Calculated values of minimum direct gap, refractive index and static permittivity for crystals of three elements

Here I collect 13 crystals of three elements and give their minimum direct gap, refractive index and static permittivity, each calculated with PBEsol using Quantum ESPRESSO.

\begin{tabular}{lrrr}
\hline
crystal & minimum direct gap (eV) & long-wavelength refractive index & static relative permittivity \\
\hline
ZrSiO4 (Pmc2\_1) & 3.03 & 1.70 & 7.77 \\
K2PtBr6 (P4/mnc) & 1.36 & 2.17 & 8.43 \\
AgBiF4 (Pmn2\_1) & 2.13 & 1.90 & 27.48 \\
SrSnO3 (R-3) & 3.25 & 1.97 & 11.02 \\
Ca2BiI (P3m1) & 1.48 & 2.53 & 10.25 \\
SrPbF4 (P4/mmm) & 4.84 & 1.68 & 16.54 \\
ZnPbS2 (P-4m2) & 1.50 & 2.82 & 12.63 \\
TiNF (half-Heusler) & 2.29 & 3.27 & 130.19 \\
GeSnO4 (Pnc2) & 1.42 & 2.21 & 16.14 \\
Be2TeSe (I-42d) & 2.02 & 2.64 & 8.38 \\
CaSnO3 (R-3) & 3.39 & 1.97 & 10.92 \\
SrIF (P4/nmm) & 4.33 & 1.91 & 7.81 \\
CsLiSe (P4/nmm) & 2.40 & 2.15 & 9.20 \\
\hline
\end{tabular}

- A higher refractive index usually goes with a smaller minimum direct gap here.
- The tendency does not hold for TiNF and K2PtBr6. The refractive index of TiNF is 3.27 and that of K2PtBr6 is 2.17, but the minimum direct gap of TiNF, 2.29 eV, is larger than the 1.36 eV of K2PtBr6.
- The tendency is likewise broken by SrSnO3 and AgBiF4: the refractive index is higher for SrSnO3 (1.97) than for AgBiF4 (1.90), but the minimum direct gap is larger for SrSnO3 (3.25 eV) than for AgBiF4 (2.13 eV).
- Of the crystals in the table, 3 contain strontium. Their mean refractive index is 1.85, while the others average 2.34.
- The refractive index of AgBiF4 (1.90) is close to that of SrIF (1.91). Their minimum direct gaps, however, differ clearly, at 2.13 eV and 4.33 eV.